Films that contain indium compared by surface energy and mean nearest-neighbour distance

The table lists the surface energy and mean nearest-neighbour distance of 11 films that contain indium, calculated with PET-OMAD-S in UPET 0.3.1.

```
crystal,crystal structure,film,surface energy (J/m²),mean nearest-neighbour distance (Å)
Sc4InN5(100),C2/m,9.2 Å,3.22,2.077
Sc2InN3(001),Immm,9.6 Å,2.66,2.139
Sc3In2N5(100),C2/m,18.4 Å,2.41,2.191
V2In(110),I4/mmm,11.2 Å,1.75,2.483
AlIn2P3(010),Cc,12.2 Å,0.83,2.410
InAu3(100),Pmmn,7.1 Å,0.80,2.904
LaIn3(111),Cu3Au type,10.8 Å,0.64,3.255
GaInAs2(11-20),R3m,10.4 Å,0.53,2.491
InAs(110),zinc blende,8.7 Å,0.52,2.623
AlInSbAs(11-20),R3m,7.8 Å,0.38,2.640
InCd3(010),Immm,8.3 Å,0.36,2.937
```

Where the surface energy is higher, the mean nearest-neighbour distance tends to be smaller. Compare LaIn3(111) and AlInSbAs(11-20): LaIn3(111) has the higher surface energy (0.64 J/m², 0.38 J/m²), but the larger mean nearest-neighbour distance (3.255 Å, 2.640 Å). Of these, LaIn3(111) has the largest mean nearest-neighbour distance (3.255 Å) and Sc4InN5(100) the smallest mean nearest-neighbour distance (2.077 Å).